## Calculated change in volume per atom and distance to the site's neighbours for point defects in crystals that contain nitrogen

Here we look at 17 point defects in crystals that contain nitrogen. For each one, the table gives the change in volume per atom and distance to the site's neighbours, calculated with PBE using VASP 6.6.1.

```
crystal     crystal structure                                             defect  change in volume (%)  mean distance to neighbours (Å)
In2AsN                   P3m1                                           5.56% Cd                −0.733                            2.194
LiMoN2                     Cm  11.1% Ru, +2% biaxial strain in the (10-10) plane                −0.635                            2.091
Zr2AlN               P6_3/mmc                                              25% O                −0.345                            2.325
GaAlN2                  I-42d                         Si-doped, cell of 32 atoms                 0.027                            1.793
YSc4N5                   Immm                         Zr-doped, cell of 30 atoms                 0.137                            2.270
MoN                  P6_3/mmc                                              25% W                 0.443                            2.217
TaMoN2                   Pmm2                                            6.25% O                 0.574                            2.281
AlN                 rock salt                                             3.7% C                 0.642                            2.038
Si2Ge3SnN8                 Pm                         Ga-doped, cell of 28 atoms                 0.648                            1.891
Zr3Hf2N5                 C2/m                                              10% C                 0.798                            2.272
VWN2                    P-6m2                                            12.5% O                 0.805                            2.189
Ga3AlN4                    Pm                                            6.25% C                 0.929                            1.975
Hf4TiN5                  R-3m                                              20% C                 1.463                            2.219
YScInN3                 P-3m1                                            16.7% C                 1.610                            2.425
Al2GaN3                P6_3mc                                            16.7% O                 2.815                            2.049
ZrHf2Ti3N6               P2/m                                            8.33% S                 4.270                            2.456
B2PN                    P-4m2                                             25% Si                12.428                            2.058
```

The change in volume per atom spans a range from −0.733 % for In2AsN with 5.56% Cd up to 12.428 % for B2PN with 25% Si. These are the smallest and largest values in the table. In this table, the change in volume per atom and the distance to the site's neighbours do not seem to be related in any clear way.